# Band gaps in a set of crystals that contain indium

We calculated the band gaps of 10 crystals that contain indium with PBE0, using VASP 6.6.1. The table shows the results. Before these calculations, the structures were relaxed with a different method, r2SCAN. The column for mean atomic mass follows from the formula of each crystal and does not depend on the calculations.

```
crystal,mean atomic mass (u),band gap (eV)
ScInSi2O7 (C2),29.8,6.2
Sc3Al2InN6 (P-1),32.3,3.3
Al5InP4N2 (Pm),33.5,2.1
ScAl2InN4 (I-4m2),33.7,3.9
Sc4InN5 (Immm),36.5,2.3
Al2GaInP4 (Pm),45.3,3.0
In3SbP2 (I-4m2),88.0,1.2
AlIn5SbAs5 (Pm),91.5,1.2
In2SbAs (P-4m2),106.6,0.4
AlGaIn6Te8 (Amm2),112.9,1.3
```

As a tendency, the mean atomic mass decreases as the band gap increases, so crystals with a larger band gap mostly show a lower mean atomic mass. Al2GaInP4 goes against this tendency: its band gap is larger than that of Al5InP4N2 (3.0 eV against 2.1 eV), yet its mean atomic mass is higher (45.3 u against 33.5 u). Taking the 4 crystals that contain scandium separately, their mean band gap is 3.9 eV, compared with 1.5 eV for the remaining crystals.